Mean nearest-neighbour distances of crystals of space group Pmmm

I calculated the mean nearest-neighbour distances of 14 crystals of space group Pmmm with MEAM, using LAMMPS 22 Jul 2025, and collected the results in the following table. The column with the mean atomic mass was added from the formulas and was not an output of the calculations.

| crystal | mean atomic mass (u) | mean nearest-neighbour distance (Å) |
|---|---|---|
| Fe3Co3Ni2 | 58 | 2.5037 |
| MnFeNi2 | 57 | 2.5268 |
| Fe3CoNi8 | 58 | 2.5076 |
| Mn2Fe4CoNi | 56 | 2.4640 |
| Al7Co | 31 | 2.6721 |
| Ni7Pd | 65 | 2.4845 |
| MnFe2Co2Ni7 | 58 | 2.5033 |
| Mn3Co2Ni7 | 58 | 2.5102 |
| MnFe2Co | 56 | 2.4519 |
| Fe2Co3Ni3 | 58 | 2.5026 |
| Ni5Pt | 81 | 2.4940 |
| NiCu3 | 62 | 2.5232 |
| CrFeNi2 | 56 | 2.5045 |
| Cu3Pt | 96 | 2.5735 |

Al7Co came out with the largest mean nearest-neighbour distance, 2.6721 Å, and MnFe2Co with the smallest mean nearest-neighbour distance, 2.4519 Å. I looked for a link between mean atomic mass and mean nearest-neighbour distance but found none that was clear in these data.